# Calculated mean nearest-neighbour distance and surface energy for films with (010) faces

The table below gives the mean nearest-neighbour distance and surface energy for 12 films with (010) faces. All numbers come from MACE-MPA-0 calculations run in MACE.

```
crystal         crystal structure    film  mean nearest-neighbour distance (Å)  surface energy (J/m²)
Al2O3(010)                   Pnnm  14.6 Å                                1.726                  1.604
SiGeO4(010)              P2_12_12   9.4 Å                                1.737                  1.136
FeNiB2(010)                P2_1/m   6.0 Å                                1.916                  2.524
CoPtSi2(010)               Pmc2_1  17.7 Å                                2.285                  1.893
NiPdSi2(010)               P2_1/m   5.1 Å                                2.304                  1.510
Ru2AsP(010)                Pmc2_1  19.5 Å                                2.314                  1.757
Al3As2P(010)                 Imm2  18.0 Å                                2.399                  0.632
CoCuAg(010)                P2_1/m   6.7 Å                                2.449                  1.115
Cd4PbS5(010)                 C2/m   3.9 Å                                2.530                  0.228
TiSi2(010)                   Fddd   8.3 Å                                2.531                  1.997
ZrPtSi(010)                  Pnma   3.9 Å                                2.602                  2.099
Ba3Al2Si2(010)               Immm   5.0 Å                                2.837                  0.492
```

Knowing the mean nearest-neighbour distance of a crystal in this table does not help much to guess its surface energy. In mean nearest-neighbour distance, Cd4PbS5(010) and TiSi2(010) are very close, at 2.530 Å and 2.531 Å. In surface energy, they are far apart, at 0.228 J/m² and 1.997 J/m².